Calculated change in volume per atom, substitution energy and distance to the site's neighbours of point defects in crystals that contain tantalum

Below are 7 point defects in crystals that contain tantalum. The change in volume per atom, substitution energy and distance to the site's neighbours in the table come from MACE-MPA-0 calculations run in MACE 0.3.16.

| crystal | crystal structure | defect | change in volume (%) | substitution energy (eV) | mean distance to neighbours (Å) |
|---|---|---|---|---|---|
| Hf3TaNb2N6 | P3m1 | V-doped, cell of 48 atoms | -0.82 | 1.9 | 2.2109 |
| TaRu | R-3m | Ti-doped, cell of 32 atoms | -0.49 | -0.6 | 2.8195 |
| ScTaB4 | Pmmm | Nb-doped, cell of 24 atoms | -0.33 | 0.7 | 2.4811 |
| Ba2ScTaO6 | P4/mmm | N-doped, cell of 40 atoms | 0.16 | 4.4 | 1.8890 |
| TaNbMo2P4 | Amm2 | Hf-doped, cell of 24 atoms | 1.36 | -1.0 | 2.5431 |
| HfTa2C3 | I4/mmm | P-doped, cell of 30 atoms | 2.30 | 1.3 | 2.4084 |
| LaYTa2O8 | C2 | Zr-doped, cell of 24 atoms | 2.56 | 0.7 | 2.0564 |

The substitution energy and the distance to the site's neighbours tend to move in opposite directions in this table. P-doped HfTa2C3 and Zr-doped LaYTa2O8 go against this: the substitution energy of P-doped HfTa2C3 is higher (1.3 eV against 0.7 eV), yet its distance to the site's neighbours is larger (2.4084 Å against 2.0564 Å). Of all entries, N-doped Ba2ScTaO6 has the highest substitution energy (4.4 eV), while the substitution energy of Hf-doped TaNbMo2P4 is lowest (-1.0 eV). The defects are neutral, and their energies are for atoms exchanged with the pure elements.